# Band gaps of crystals that contain yttrium

Below are the calculated band gaps of 15 crystals that contain yttrium. The calculations used LDA as implemented in GPAW. The geometries of the crystals come from an earlier relaxation with PBE. The mean atomic mass is not a result of the calculations, but follows directly from the chemical formula.

| crystal | structure | band gap (eV) | mean atomic mass (u) |
|---|---|---|---|
| LuYTa2O8 | P2 | 3.99 | 62.8 |
| YNbO4 | Imm2 | 3.78 | 41.0 |
| YAsO4 | I4_1/amd | 3.56 | 38.0 |
| YAlInN3 | Cm | 1.91 | 45.5 |
| YAlInN3 | P3m1 | 1.49 | 45.5 |
| YScInN3 | P3m1 | 1.11 | 48.5 |
| YSc3Ga2N6 | Pmm2 | 0.77 | 37.3 |
| YScGaN3 | P3m1 | 0.75 | 40.9 |
| YTeF | P4/nmm | 0.74 | 78.5 |
| YScAlN3 | P3m1 | 0.29 | 33.8 |
| YZnCuP2 | P3m1 | 0.00 | 56.0 |
| Y2GaSn2As | Amm2 | 0.00 | 93.3 |
| Y2Al3Fe | R-3m | 0.00 | 52.4 |
| YSc2N3 | Immm | 0.00 | 36.8 |
| YOs2Si2 | I4/mmm | 0.00 | 105.1 |

Knowing the mean atomic mass of a crystal in this set says little about its band gap. Averaged over the 3 crystals that contain oxygen, the band gap is 3.78 eV, while the remaining crystals average 0.59 eV.